Results for point defects in crystals that contain manganese, maximum atomic spin moment and density of states near the Fermi level

Below you'll find maximum atomic spin moment and density of states near the Fermi level of 7 point defects in crystals that contain manganese, as calculated with LDA in Quantum ESPRESSO.

\begin{tabular}{lrrrr}
\hline
crystal & crystal structure & defect & max. spin moment of an atom (μB) & DOS within 0.4 eV of the Fermi level (states/eV per atom) \\
\hline
VMnO4 & Cmmm & Sn-doped, cell of 24 atoms & 1.96 & 0.42 \\
MnTe & NiAs type & As-doped, cell of 32 atoms & 2.64 & 1.15 \\
MnFe & CsCl type & Fe-on-Mn antisite, cell of 32 atoms & 2.03 & 1.39 \\
TiMnPd2Sb2 & R3m & Sb vacancy (site 2 of 2), cell of 23 atoms & 3.87 & 0.50 \\
Mn2Al2GePb & P4mm & 12.5\% Mo & 1.99 & 0.61 \\
MnZnS2 & P4/mmm & Cu-doped, cell of 32 atoms & 3.51 & 0.38 \\
MnS & rock salt & Mn vacancy, cell of 31 atoms & 3.16 & 0.77 \\
\hline
\end{tabular}

The Fe-on-Mn antisite in MnFe has the highest density of states near the Fermi level here (1.39 states/eV per atom), and Cu-doped MnZnS2 the lowest (0.38 states/eV per atom). Maximum atomic spin moment and density of states near the Fermi level show no clear relation here.